Poisson's ratio, volume per atom and shear modulus of crystals of space group Cm

This entry gives Poisson's ratio, volume per atom and shear modulus for 7 crystals of space group Cm. The values come from r2SCAN calculations in the unnamed code.

| crystal | Poisson's ratio | volume per atom (Å³) | shear modulus (GPa) |
|---|---|---|---|
| B6PN5 | 0.14 | 6.8 | 304.8 |
| Sc3AlGaInN6 | 0.25 | 10.8 | 130.9 |
| CrPd3Pt | 0.37 | 14.9 | 53.0 |
| AgSi2P3 | 0.29 | 19.4 | 45.6 |
| AlInP2 | 0.27 | 23.0 | 42.1 |
| Al3In3SbAs4P | 0.27 | 26.1 | 34.8 |
| AlGaInSb3 | 0.26 | 31.0 | 29.3 |

Ranking by volume per atom gives the ranking by shear modulus turned upside down. The mean volume per atom is 22.7 Å³ over the 4 crystals that contain indium. Over the others it is 13.7 Å³. AlGaInSb3 has the largest volume per atom in the table, 31.0 Å³. B6PN5 has the smallest volume per atom, 6.8 Å³.